For 9 crystals of three elements, the minimum direct gap and effective electron mass were calculated with WC using GPAW. The results are given in the table below. Prior to these calculations, the structures were relaxed with rev-vdW-DF2. The mean atomic mass in the table was obtained from the chemical formula and was not a result of the calculations.

```
crystal	structure	mean atomic mass (u)	minimum direct gap (eV)	electron mass (mₑ)
GeSnCl4	C2/m	55.5	2.471	0.57
Ge2SeS	P2_1/m	64.1	1.020	0.25
CdPbO2	P4/nmm	87.9	1.570	0.49
ZnSnS2	P-6m2	62.1	1.264	0.86
MgGeO2	P4/nmm	32.2	0.944	0.44
SnPbCl4	C2/m	78.0	2.636	0.78
Sc2Ge2Se5	P-3m1	70.0	0.714	0.23
CdSnCl4	C2/m	62.2	3.101	0.64
BaSnCl4	R-3m	66.3	3.745	0.77
```

On the whole, the minimum direct gap and the effective electron mass rose together: crystals whose minimum direct gap was larger mostly also had a larger effective electron mass. An exception was CdSnCl4, whose minimum direct gap of 3.101 eV exceeded the 1.264 eV of ZnSnS2, while its effective electron mass of 0.64 mₑ was smaller than the 0.86 mₑ of ZnSnS2.